Calculated with rev-vdW-DF2 in VASP, the minimum optical phonon frequencies of 19 crystals that contain palladium are collected in the table below. No calculation is behind the mean atomic mass. It is fixed by the formula.

```
crystal,structure,mean atomic mass (u),min. optical phonon at Γ (cm⁻¹)
PdPtSe2S2,Pc,87,12.6
PdPtSe2S2,P2_1,87,12.7
PdSeS,P2_1/c,72,17.9
PdSeS,Pca2_1,72,26.7
PdPb2,I4/mmm,174,45.8
PdCl2,C2/m,59,52.5
PdSn2,I4/mmm,115,58.7
PdTe2,CdI2 type,121,71.1
CuPd2Sn,P4/mmm,99,93.0
InAuPd2,P4/mmm,131,95.8
LaPd3,Cu3Au type,115,96.5
Cd2Pd,I4/mmm,110,100.3
Pd3Sn,Cu3Au type,109,107.4
PdPtS2,R3m,91,123.5
Hf2Pd,antifluorite,154,134.0
NiPd3,Cu3Au type,94,146.6
Mg2Pd,antifluorite,52,192.8
Al2Pd,antifluorite,53,236.7
PdO2,CdI2 type,46,481.2
```

No clear relation between mean atomic mass and minimum optical phonon frequency shows up in this table.